For each of 14 films with (010) faces, the work function, density of states near the Fermi level and maximum atomic spin moment were calculated with PBE, using VASP 6.6.1, and are entered in the table. All crystal structures had first been relaxed with PBEsol.

| crystal | crystal structure | film | work function (eV) | DOS within 0.2 eV of the Fermi level (states/eV per atom) | max. spin moment of an atom (μB) |
|---|---|---|---|---|---|
| NaMnH4(010) | Cmmm | 13.5 Å | 4.559 | 0.2 | 2.9 |
| FeCoNi(010) | – | 9 Å, Fe at the surface | 4.642 | 1.2 | 2.8 |
| TaCrO4(010) | Cmmm | 13.1 Å | 5.193 | 0.1 | 2.8 |
| Fe2Co(010) | – | 8 Å, Fe at the surface | 4.877 | 0.9 | 2.7 |
| FeNiB(010) | – | 8 Å, Fe at the surface | 3.947 | 0.8 | 2.6 |
| FeCoRu(010) | – | 8 Å, Ru at the surface | 4.933 | 1.3 | 2.3 |
| CoNiPt(010) | Imm2 | 8.9 Å | 4.915 | 1.3 | 2.0 |
| NbMn(010) | – | 11 Å, Mn at the surface | 4.409 | 1.0 | 1.8 |
| Fe2Ni3PdB3(010) | – | 8 Å, Pd at the surface | 4.427 | 0.7 | 1.8 |
| Nb5Mn3Cr2(010) | – | 11 Å, Cr at the surface | 4.554 | 1.1 | 1.7 |
| AlCo2Ir(010) | Immm | 8.2 Å | 4.758 | 1.1 | 1.6 |
| Nb5Mn3Fe2(010) | – | 11 Å, Fe at the surface | 4.213 | 1.0 | 1.6 |
| Fe3Te4Se2(010) | – | 9 Å, Se at the surface | 4.851 | 0.7 | 1.3 |
| Fe3Te4S2(010) | – | 9 Å, S at the surface | 4.924 | 0.7 | 0.3 |

Of all entries, NaMnH4(010) shows the largest maximum atomic spin moment (2.9 μB) and Fe3Te4S2(010) the smallest (0.3 μB). Sorting by maximum atomic spin moment does not put the work function in any recognisable order.